## Calculated band gaps of crystals that contain fluorine

Below are 17 crystals that contain fluorine. Their band gaps were calculated with GLLB-SC. The program was GPAW. The crystal structures were relaxed beforehand with r2SCAN. Note the difference between the columns. The mean atomic mass follows from the formula, not from the calculations.

<table>
<tr><th>crystal</th><th>band gap (eV)</th><th>mean atomic mass (u)</th></tr>
<tr><td>BaZnAsF (P4/nmm)</td><td>0.51</td><td>74.16</td></tr>
<tr><td>BiCl2F (P4/mmm)</td><td>2.81</td><td>74.72</td></tr>
<tr><td>HgF2 (fluorite)</td><td>3.12</td><td>79.53</td></tr>
<tr><td>Ga4P3F3 (Cm)</td><td>3.24</td><td>42.88</td></tr>
<tr><td>BiClF2 (P4/mmm)</td><td>3.37</td><td>70.61</td></tr>
<tr><td>SnPbBr2F2 (P4mm)</td><td>3.72</td><td>87.29</td></tr>
<tr><td>CaHgF4 (P4/mmm)</td><td>5.17</td><td>52.78</td></tr>
<tr><td>NaBiF6 (R-3)</td><td>6.26</td><td>43.24</td></tr>
<tr><td>SbF3 (Fm-3m)</td><td>6.55</td><td>44.69</td></tr>
<tr><td>CaPbF6 (Fm-3m)</td><td>7.20</td><td>45.16</td></tr>
<tr><td>CdSnF6 (R-3)</td><td>7.45</td><td>43.14</td></tr>
<tr><td>SrF2 (P-62m)</td><td>12.46</td><td>41.87</td></tr>
<tr><td>NaLiMg2F6 (Amm2)</td><td>12.90</td><td>19.25</td></tr>
<tr><td>CaF2 (fluorite)</td><td>13.00</td><td>26.02</td></tr>
<tr><td>KMgF3 (cubic perovskite)</td><td>13.14</td><td>24.08</td></tr>
<tr><td>BeF2 (P6_222)</td><td>14.60</td><td>15.67</td></tr>
<tr><td>LiF (rock salt)</td><td>15.18</td><td>12.97</td></tr>
</table>

The largest band gap in the table belongs to LiF, at 15.18 eV. The smallest belongs to BaZnAsF, at 0.51 eV. As a rule, a higher mean atomic mass goes with a smaller band gap in this table. The tendency does not hold for CaPbF6 and Ga4P3F3. The mean atomic mass of CaPbF6 is 45.16 u, that of Ga4P3F3 is 42.88 u. The band gap of CaPbF6 is 7.20 eV, that of Ga4P3F3 is 3.24 eV, so it is larger for CaPbF6. Compare SnPbBr2F2 with BaZnAsF. The mean atomic mass is 87.29 u for SnPbBr2F2 and 74.16 u for BaZnAsF. SnPbBr2F2 thus has the higher mean atomic mass. Its band gap is nevertheless larger, with 3.72 eV versus 0.51 eV. This is another exception. Split the table into two groups. The 3 crystals that contain bismuth have a mean band gap of 4.15 eV. The rest have a mean of 8.45 eV.